Substitution energy and gap between filled and empty levels of point defects in crystals that contain sulfur

Below are substitution energy and gap between filled and empty levels of 11 point defects in crystals that contain sulfur. We calculated them with the unnamed plane-wave code at the r2SCAN+D4 level.

<table>
<tr><th>crystal</th><th>crystal structure</th><th>defect</th><th>substitution energy (eV)</th><th>gap between filled and empty levels (eV)</th></tr>
<tr><td>Zn7TeSe2S4</td><td>R3m</td><td>Bi-doped, cell of 42 atoms</td><td>3.18</td><td>0.00</td></tr>
<tr><td>Ga2S3</td><td>Cc</td><td>Sb-doped, cell of 40 atoms</td><td>2.56</td><td>0.51</td></tr>
<tr><td>In2SeS2</td><td>I4_1md</td><td>P-doped, cell of 40 atoms</td><td>2.36</td><td>0.87</td></tr>
<tr><td>SiS2</td><td>I-42d</td><td>In-doped, cell of 48 atoms</td><td>1.89</td><td>0.00</td></tr>
<tr><td>In2S3</td><td>R-3c</td><td>Te-doped, cell of 40 atoms</td><td>1.33</td><td>0.82</td></tr>
<tr><td>Zn3Cd2Se4S</td><td>R3m</td><td>In-doped, cell of 40 atoms</td><td>1.24</td><td>0.00</td></tr>
<tr><td>Zn2In2S5</td><td>R3m</td><td>Br-doped, cell of 36 atoms</td><td>0.75</td><td>0.00</td></tr>
<tr><td>Ag3AsS4</td><td>Pmn2_1</td><td>Se-doped, cell of 32 atoms</td><td>0.24</td><td>0.93</td></tr>
<tr><td>SbS2</td><td>–</td><td>Se-doped, sheet, cell of 30 atoms</td><td>0.21</td><td>1.62</td></tr>
<tr><td>BaAl2Se2S2</td><td>Cccm</td><td>O-doped, cell of 28 atoms</td><td>-1.93</td><td>3.77</td></tr>
<tr><td>Ag3SO4F</td><td>P-43m</td><td>Na-doped, cell of 36 atoms</td><td>-3.46</td><td>1.33</td></tr>
</table>

The substitution energy and the gap between filled and empty levels tend to move in opposite directions. P-doped In2SeS2 and Br-doped Zn2In2S5 go against this tendency. P-doped In2SeS2 has the higher substitution energy (2.36 eV against 0.75 eV), but its gap between filled and empty levels is larger (0.87 eV against 0.00 eV). Among the entries, 3 contain zinc. Their gap between filled and empty levels averages 0.00 eV, while the other crystals average 1.23 eV. The defects are neutral. Their energies are for atoms exchanged with the pure elements.